Density and volume per atom of crystals of the Cu3Au type

The table lists the density and volume per atom of 12 crystals of the Cu3Au type, calculated with PBE in VASP. Unlike the other columns, the mean atomic mass needs no calculation beyond the formula.

```json
[
  {"crystal": "P3N", "density (g/cm³)": 3.5, "volume per atom (Å³)": 12.59, "mean atomic mass (u)": 26.7},
  {"crystal": "ZrNb3", "density (g/cm³)": 7.9, "volume per atom (Å³)": 19.55, "mean atomic mass (u)": 92.5},
  {"crystal": "Ba3Re", "density (g/cm³)": 6.9, "volume per atom (Å³)": 36.24, "mean atomic mass (u)": 149.6},
  {"crystal": "OsC3", "density (g/cm³)": 10.9, "volume per atom (Å³)": 8.63, "mean atomic mass (u)": 56.6},
  {"crystal": "Dy3Br", "density (g/cm³)": 8.1, "volume per atom (Å³)": 29.12, "mean atomic mass (u)": 141.9},
  {"crystal": "ZnMo3", "density (g/cm³)": 9.6, "volume per atom (Å³)": 15.26, "mean atomic mass (u)": 88.3},
  {"crystal": "Sb3P", "density (g/cm³)": 6.7, "volume per atom (Å³)": 24.40, "mean atomic mass (u)": 99.1},
  {"crystal": "KAl3", "density (g/cm³)": 2.1, "volume per atom (Å³)": 23.34, "mean atomic mass (u)": 30.0},
  {"crystal": "ZrTa3", "density (g/cm³)": 13.3, "volume per atom (Å³)": 19.74, "mean atomic mass (u)": 158.5},
  {"crystal": "Os3C", "density (g/cm³)": 18.2, "volume per atom (Å³)": 13.31, "mean atomic mass (u)": 145.7},
  {"crystal": "ZrV3", "density (g/cm³)": 6.3, "volume per atom (Å³)": 16.20, "mean atomic mass (u)": 61.0},
  {"crystal": "Hf3Cu", "density (g/cm³)": 12.6, "volume per atom (Å³)": 19.69, "mean atomic mass (u)": 149.8}
]
```

- Where the density is higher, the mean atomic mass is mostly higher too.
- OsC3 and Ba3Re do not fit. The density is higher for OsC3 (10.9 g/cm³ against 6.9 g/cm³), while the mean atomic mass of OsC3 is lower (56.6 u against 149.6 u).
- The volume per atom of Ba3Re is 36.24 Å³, that of OsC3 only 8.63 Å³. This outweighs the heavier atoms of Ba3Re, which is therefore the less dense crystal.
- ZnMo3 has a higher density than Sb3P (9.6 g/cm³ against 6.7 g/cm³), yet a lower mean atomic mass (88.3 u against 99.1 u). This pair is a further exception.
- Density is mean atomic mass over volume per atom. For Sb3P the heavier atoms are outweighed by the larger volume per atom (24.40 Å³ against 15.26 Å³), so Sb3P is less dense than ZnMo3.
- In the series ZrV3 6.3 g/cm³, ZrNb3 7.9 g/cm³, ZrTa3 13.3 g/cm³, the density increases at every step down the group.